Defect formation energy, maximum shift of a host atom and outward shift of the neighbours of magnesium vacancies in crystals that contain zinc

Listed below are 15 magnesium vacancies in crystals that contain zinc together with their defect formation energy, maximum shift of a host atom and outward shift of the neighbours. All values were calculated with PBEsol using VASP 6.6.1.

| crystal | crystal structure | defect | defect formation energy (eV) | max. shift of a host atom (Å) | mean outward shift of neighbours (Å) |
|---|---|---|---|---|---|
| MgZn2SeS2 | P3m1 | Mg vacancy, cell of 23 atoms | 5.3 | 0.1 | −0.124 |
| Mg2ZnCdO4 | Pm | Mg vacancy (site 2 of 2), cell of 31 atoms | 8.6 | 0.4 | 0.191 |
| Mg5ZnS6 | Cmmm | Mg vacancy (site 2 of 3), cell of 23 atoms | 5.3 | 0.1 | 0.039 |
| Mg2Zn3O5 | R3m | Mg vacancy (site 1 of 2), cell of 29 atoms | 8.4 | 0.3 | 0.261 |
| Mg4ZnO5 | R-3m | Mg vacancy (site 1 of 2), cell of 39 atoms | 7.9 | 0.2 | 0.129 |
| MgZnCdO3 | Cmc2_1 | Mg vacancy, cell of 23 atoms | 8.3 | 0.4 | 0.181 |
| Mg6ZnO7 | C2/m | Mg vacancy (site 2 of 3), cell of 41 atoms | 8.1 | 0.2 | 0.132 |
| MgZnSe2 | P3m1 | Mg vacancy, cell of 35 atoms | 4.7 | 0.3 | −0.214 |
| MgZnCd2O4 | Amm2 | Mg vacancy, cell of 31 atoms | 8.4 | 0.4 | 0.332 |
| MgZn | P6_3/mmc | Mg vacancy (6-fold site), cell of 35 atoms | 0.3 | 0.2 | −0.170 |
| MgZnSeS | P3m1 | Mg vacancy, cell of 35 atoms | 4.6 | 0.3 | −0.264 |
| MgZn2CdS4 | P3m1 | Mg vacancy, cell of 31 atoms | 5.6 | 0.1 | −0.069 |
| MgZn2CdO4 | P3m1 | Mg vacancy, cell of 31 atoms | 8.2 | 0.2 | 0.202 |
| MgZnSiO4 | Imma | Mg vacancy, cell of 27 atoms | 8.2 | 0.2 | 0.090 |
| MgZn2O3 | I-4m2 | Mg vacancy, cell of 29 atoms | 8.2 | 0.2 | 0.202 |

In general, the outward shift of the neighbours is larger where the defect formation energy is higher. This does not hold for every pair. The Mg vacancy in MgZnCdO3 has a higher defect formation energy than the Mg vacancy in MgZn2CdO4 (8.3 eV against 8.2 eV), but a smaller outward shift of the neighbours (0.181 Å against 0.202 Å). Another exception is given by the Mg vacancy in MgZnSiO4 and the Mg vacancy in Mg6ZnO7. The higher defect formation energy is found for the Mg vacancy in MgZnSiO4 (8.2 eV against 8.1 eV), but its outward shift of the neighbours of 0.090 Å is smaller than the 0.132 Å of the Mg vacancy in Mg6ZnO7. The outward shift of the neighbours of the Mg vacancy in MgZnCd2O4, 0.332 Å, is the largest value in the table. At the other end, −0.264 Å is obtained for the Mg vacancy in MgZnSeS. Among the listed crystals, 3 contain selenium. Their mean outward shift of the neighbours is −0.201 Å, against 0.127 Å for the others. All defects are taken as neutral. Their energies are given for atoms exchanged with the pure elements.